Comparing formation energy, mean nearest-neighbour distance and density across crystals of space group R3 that contain oxygen

The table gives calculated formation energy, mean nearest-neighbour distance and density for 12 crystals of space group R3 that contain oxygen. The calculations were done in SevenNet at the SevenNet-0 level.

```
crystal,formation energy (eV/atom),mean nearest-neighbour distance (Å),density (g/cm³)
NaNb2HO6,-2.080,1.7816,4.1
Li2NbAsO6,-1.991,1.9324,4.2
Ti2ZnCdO6,-2.356,1.9404,5.4
Ti3AlO6,-2.916,1.9538,4.4
Sc2AlRuO6,-2.678,1.9771,4.8
KLiTaNbO6,-2.561,2.0107,5.3
Mg2Zn3CdO6,-1.788,2.0110,4.8
AlBiO3,-1.976,2.0203,7.6
AlRuBi2O6,-1.499,2.0340,8.7
LaLu2AlO6,-3.360,2.0633,7.7
GaIn3O6,-1.638,2.0783,6.8
La5YO9,-3.468,2.3829,6.4
```

Crystals with a larger mean nearest-neighbour distance mostly also have a higher density. La5YO9 and AlRuBi2O6 depart from this pattern. The mean nearest-neighbour distance is larger for La5YO9 (2.3829 Å) than for AlRuBi2O6 (2.0340 Å), yet the density of La5YO9, at 6.4 g/cm³, is lower than the 8.7 g/cm³ found for AlRuBi2O6. Likewise, for Mg2Zn3CdO6 and Ti2ZnCdO6 the mean nearest-neighbour distance is larger for Mg2Zn3CdO6 (2.0110 Å against 1.9404 Å), but the density does not go along with it: 4.8 g/cm³ for Mg2Zn3CdO6 is lower than 5.4 g/cm³ for Ti2ZnCdO6. Of all the crystals in the table, AlRuBi2O6 has the highest density (8.7 g/cm³) and NaNb2HO6 the lowest (4.1 g/cm³). Although KLiTaNbO6 and AlBiO3 are very close in mean nearest-neighbour distance, at 2.0107 Å and 2.0203 Å, their densities of 5.3 g/cm³ and 7.6 g/cm³ are far apart. We split the table into the 3 crystals that contain niobium and the others. The mean density is 4.5 g/cm³ for the first group and 6.3 g/cm³ for the second.